# Tabulated elastic constant C33, density of states near the Fermi level and maximum zone-centre phonon frequency without LO shift of crystals of space group P-3m1

Calculations with PBEsol in Quantum ESPRESSO provided the elastic constant C33, density of states near the Fermi level and maximum zone-centre phonon frequency without LO shift of 11 crystals of space group P-3m1, which are listed in the table below.

| crystal | C33 (GPa) | DOS within 0.2 eV of the Fermi level (states/eV per atom) | max. phonon at Γ, no LO shift (cm⁻¹) |
|---|---|---|---|
| BaSn2Sb2 | 44.69 | 0.63 | 133.65 |
| AlIn2As3 | 96.63 | 0.50 | 227.93 |
| SrAl2Si2 | 103.50 | 0.15 | 369.57 |
| CuAuSn2 | 174.99 | 0.32 | 211.16 |
| GaTlAg2O4 | 356.54 | 0.22 | 637.34 |
| Zr2HfN3 | 444.02 | 0.30 | 530.97 |
| Zr2TaC2N | 493.05 | 0.28 | 644.49 |
| Hf2TaC2N | 520.22 | 0.25 | 657.93 |
| HfNbC2 | 652.33 | 0.33 | 640.97 |
| TaNbC2 | 664.60 | 0.44 | 623.25 |
| VMoC2 | 668.44 | 0.72 | 694.33 |

Of all entries, VMoC2 shows the highest maximum zone-centre phonon frequency without LO shift and BaSn2Sb2 the lowest, with values of 694.33 cm⁻¹ and 133.65 cm⁻¹. Crystals with a higher maximum zone-centre phonon frequency without LO shift tend to have a higher elastic constant C33 as well.

Zr2TaC2N and TaNbC2 run against this tendency. Zr2TaC2N has the higher maximum zone-centre phonon frequency without LO shift of the two (644.49 cm⁻¹ and 623.25 cm⁻¹), while its elastic constant C33 is lower (493.05 GPa and 664.60 GPa). Of the crystals in the table, 5 contain carbon. Their mean maximum zone-centre phonon frequency without LO shift is 652.19 cm⁻¹, against 351.77 cm⁻¹ for the others.